# Computed distance to the site's neighbours, change in volume per atom and substitution energy for point defects in crystals that contain aluminium

For 11 point defects in crystals that contain aluminium we calculated the distance to the site's neighbours, change in volume per atom and substitution energy with PBEsol, using GPAW 26.7.0. The results are collected in the table below.

```
crystal     crystal structure                                                             defect  mean distance to neighbours (Å)  change in volume (%)  substitution energy (eV)
AlBN2                   P-4m2  Si-doped, −1% biaxial strain in the (001) plane, cell of 32 atoms                             1.75                 -0.77                       1.7
Al4GaAs5                  R3m                                          S-doped, cell of 30 atoms                             2.45                 -0.63                       0.1
GaAlAs2                  P2/m                                         Ge-doped, cell of 32 atoms                             2.46                  0.03                       0.9
Al2AsP                    R3m                                         Cd-doped, cell of 28 atoms                             2.56                  1.10                       1.7
Al2Cu                  I4/mcm                                         Pd-doped, cell of 24 atoms                             2.57                  1.23                      -1.2
Ga3AlAs4                 Pmm2                                         In-doped, cell of 32 atoms                             2.60                  1.26                       0.3
AlRh3                P6_3/mmc                                         Cd-doped, cell of 24 atoms                             2.73                  1.45                       2.2
AlInAs2                 P-4m2                                         Te-doped, cell of 32 atoms                             2.79                  2.17                       0.9
AlCuTe2                 I-42d                                         Pb-doped, cell of 32 atoms                             2.95                  2.32                       1.3
AlGaIn2As4                R3m                                         Pb-doped, cell of 32 atoms                             2.74                  2.63                       1.3
MgAlB4                   Immm                                         Hg-doped, cell of 24 atoms                             2.54                  4.84                       3.3
```

Broadly speaking, the change in volume per atom follows the distance to the site's neighbours: where one is larger, the other is usually larger. This tendency is not without exceptions. Cd-doped AlRh3 has a larger distance to the site's neighbours than Hg-doped MgAlB4 (2.73 Å against 2.54 Å), yet its change in volume per atom is smaller (1.45 % against 4.84 %). Pb-doped AlCuTe2 shows the largest distance to the site's neighbours (2.95 Å) and Si-doped AlBN2 the smallest (1.75 Å). Although their distances to the site's neighbours are nearly equal, at 2.57 Å for Pd-doped Al2Cu and 2.54 Å for Hg-doped MgAlB4, the two crystals differ markedly in change in volume per atom: 1.23 % against 4.84 %. The defects are neutral, and their energies are for atoms exchanged with the pure elements.